# Crystals of two elements, computed volume per atom and density

Calculations with PET-OMat-S+D3(BJ) in UPET 0.3.1 gave volume per atom and density for 14 crystals of two elements. The results are listed below.

```
crystal	structure	volume per atom (Å³)	density (g/cm³)
SeI2	rutile	40.9	4.5
BiBr3	P6_322	33.4	5.6
SnCl4	P2/c	27.3	3.2
Sb2Se3	P-3m1	26.9	5.9
P4S5	P2_1/m	22.1	2.4
MgCl2	CdI2 type	22.0	2.4
GaS	R3m	21.4	3.9
ZrS3	P2_1/m	20.1	3.9
InN	zinc blende	15.8	6.8
BeS	zinc blende	14.0	2.4
GeC3	P-6m2	12.7	3.5
PF5	I4/m	12.4	2.8
HfO2	Pca2_1	11.1	10.5
AlF3	R-3c	11.0	3.2
```

HfO2 and AlF3 have nearly the same volume per atom, 11.1 Å³ and 11.0 Å³. Their density differs clearly: 10.5 g/cm³ against 3.2 g/cm³. Here the volume per atom says little about the density. No clear trend is seen. We compute density as mean atomic mass over volume per atom. Mass is in u and volume in Å³. The factor 1.6605 converts the result to g/cm³.